## Crystals of space group R3: elastic constant C44, maximum zone-centre phonon frequency without LO shift and bulk modulus

Here are 13 crystals of space group R3. Their elastic constant C44, maximum zone-centre phonon frequency without LO shift and bulk modulus were calculated with MACE-MPA-0 in MACE 0.3.16.

| crystal | C44 (GPa) | max. phonon at Γ, no LO shift (cm⁻¹) | bulk modulus (GPa) |
|---|---|---|---|
| Fe4Si3Ge | 120.1 | 367.5 | 172 |
| Ir4Si3Ge | 84.5 | 320.4 | 272 |
| Mg2HfSiO6 | 71.6 | 695.9 | 148 |
| Ni4P3S5 | 67.0 | 383.3 | 104 |
| FeRuBi2O6 | 45.6 | 394.3 | 103 |
| Zr2FeCuO6 | 41.6 | 599.4 | 152 |
| LuGaO3 | 40.5 | 621.5 | 135 |
| Zr3Ge3N8 | 38.7 | 631.6 | 113 |
| ScAl2InS6 | 32.0 | 331.9 | 86 |
| La5AlO9 | 30.5 | 632.5 | 103 |
| NaNb2AgO6 | 25.9 | 856.0 | 105 |
| Na2NbBiO6 | 22.7 | 668.3 | 67 |
| Mg2CdHg3O6 | 12.3 | 510.2 | 84 |

Where the elastic constant C44 is higher, the bulk modulus is mostly higher as well. An exception: Ni4P3S5 has a higher elastic constant C44 than LuGaO3 (67.0 GPa, 40.5 GPa), and still its bulk modulus is lower (104 GPa, 135 GPa). The highest elastic constant C44 belongs to Fe4Si3Ge (120.1 GPa) and the lowest to Mg2CdHg3O6 (12.3 GPa).